Calculated values of density and mean nearest-neighbour distance for crystals that contain cobalt

For 14 crystals that contain cobalt, the density and mean nearest-neighbour distance were calculated with revPBE, using SIESTA. The results are collected in the following table. The mean atomic mass was derived from the formula of each crystal rather than from the calculations.

```
crystal        structure  density (g/cm³)  mean atomic mass (u)  mean nearest-neighbour distance (Å)
Al8CoNiCu4Pt2       Fmm2              7.5                    61                                 2.56
CoRuSi4             R-3m              5.3                    45                                 2.34
TiCo2Mo          Heusler              7.9                    65                                 2.61
CoNi2PtSi4            Pm              7.7                    60                                 2.32
TiCoSi             P-62m              5.7                    45                                 2.43
Al3In3Co2CuAu         Pm              7.4                    80                                 2.55
CoNi7Si4           P-3m1              7.2                    49                                 2.35
Co3NiSi8            Cmmm              4.8                    38                                 2.33
Ta4Co7Ag            C2/m             12.7                   104                                 2.50
ZrTi2CoSi4            Pm              4.8                    45                                 2.45
CoNi2Si6           P-3m1              4.7                    38                                 2.33
Ta9Co2S6           P-62m             10.4                   114                                 2.47
V6CoNi              Pm-3              6.8                    53                                 2.41
CoNiSiGe          P2_1/m              7.0                    55                                 2.32
```

- The density and the mean atomic mass went largely together: a higher density usually came with a higher mean atomic mass.
- This did not hold for CoNi2PtSi4 and Al3In3Co2CuAu. The density of CoNi2PtSi4 was higher (7.7 g/cm³ against 7.4 g/cm³), while its mean atomic mass was lower (60 u against 80 u).
- The lower density of Al3In3Co2CuAu came from the space its atoms occupied. Its volume per atom of 18.012 Å³ exceeded the 13.109 Å³ of CoNi2PtSi4 by enough to outweigh the heavier atoms of Al3In3Co2CuAu, as density is the mean atomic mass divided by that volume.
- The density ranged from 4.7 g/cm³ for CoNi2Si6 to 12.7 g/cm³ for Ta4Co7Ag.